Calculated formation energy and Poisson's ratio of crystals of three elements

The formation energy and Poisson's ratio of 17 crystals of three elements were calculated with PBE by means of Quantum ESPRESSO. The values are reported in the table below. Unlike the other quantities, the mean atomic mass follows from the formula and is not a calculated result.

\begin{tabular}{lrrr}
\hline
crystal & formation energy (eV/atom) & mean atomic mass (u) & Poisson's ratio \\
\hline
LiAlO2 (R-3m) & -2.70 & 16.48 & 0.217 \\
ZnCdO2 (P4/mmm) & -1.03 & 52.45 & 0.345 \\
La3AlGe (Pm-3m) & -0.10 & 103.27 & 0.282 \\
SrSnO3 (cubic perovskite) & -2.11 & 50.87 & 0.239 \\
Cs2CdCl4 (I4/mmm) & -1.68 & 74.29 & 0.311 \\
LiBeP (P4/nmm) & -0.60 & 15.64 & 0.223 \\
YSc2N3 (I4/mmm) & -1.80 & 36.81 & 0.195 \\
Cs2CdF4 (I4/mmm) & -2.52 & 64.89 & 0.314 \\
Hf2NiRu (Heusler) & -0.55 & 129.19 & 0.364 \\
TiTaRu2 (Heusler) & -0.54 & 107.74 & 0.358 \\
KBiO3 (cubic perovskite) & -1.06 & 59.21 & 0.189 \\
InBiN2 (P4/mmm) & 0.63 & 87.95 & 0.272 \\
Al3InSb4 (P-43m) & -0.15 & 85.35 & 0.261 \\
SnPb3Te4 (Pm-3m) & -0.38 & 156.34 & 0.241 \\
In3BP4 (P-43m) & -0.07 & 59.90 & 0.274 \\
Li4HCl3 (Pm-3m) & -1.42 & 16.89 & 0.216 \\
YTi3N4 (Pm-3m) & -1.51 & 36.07 & 0.220 \\
\hline
\end{tabular}

A tendency is seen for the Poisson's ratio to increase with the mean atomic mass: crystals with a higher mean atomic mass mostly show a higher Poisson's ratio. The tendency does not hold for SnPb3Te4 and ZnCdO2. Here SnPb3Te4 has the higher mean atomic mass (156.34 u, against 52.45 u for ZnCdO2), but its Poisson's ratio, 0.241, is lower than the 0.345 found for ZnCdO2.

The crystals KBiO3 and In3BP4 have nearly the same mean atomic mass (59.21 u and 59.90 u), yet their Poisson's ratios differ clearly (0.189 and 0.274). The mean Poisson's ratio is 0.323 among the 3 crystals that contain cadmium and 0.254 among the remaining ones. The highest Poisson's ratio in the table is found for Hf2NiRu (0.364), and the lowest Poisson's ratio for KBiO3 (0.189).